Using VASP with PBE, we obtained the lattice parameter a and static permittivity of 8 crystals of space group Pm-3m that contain fluorine, listed in the table below.

| crystal | a (Å) | static relative permittivity |
|---|---|---|
| Mg3CdF8 | 5.133 | 12.66 |
| CaMg3F8 | 5.131 | 13.19 |
| Zn3CdF8 | 5.192 | 16.95 |
| Ca3CdF8 | 5.511 | 8.64 |
| Sr3CaF8 | 5.780 | 8.12 |
| Mg3PbF8 | 5.289 | 29.93 |
| Ba3CaF8 | 6.065 | 10.31 |
| Ca3MgF8 | 5.392 | 11.89 |

The lattice parameter a is largest for Ba3CaF8 at 6.065 Å and smallest for CaMg3F8 at 5.131 Å. The table shows a tendency for the lattice parameter a to drop as the static permittivity rises.

Compare Mg3PbF8 and Mg3CdF8: the static permittivity is 29.93 for Mg3PbF8 and 12.66 for Mg3CdF8, while the lattice parameter a is 5.289 Å and 5.133 Å. Against the tendency, the lattice parameter a of Mg3PbF8 is larger. The mean lattice parameter a is 5.236 Å for the 4 crystals that contain magnesium and 5.637 Å for the remaining ones.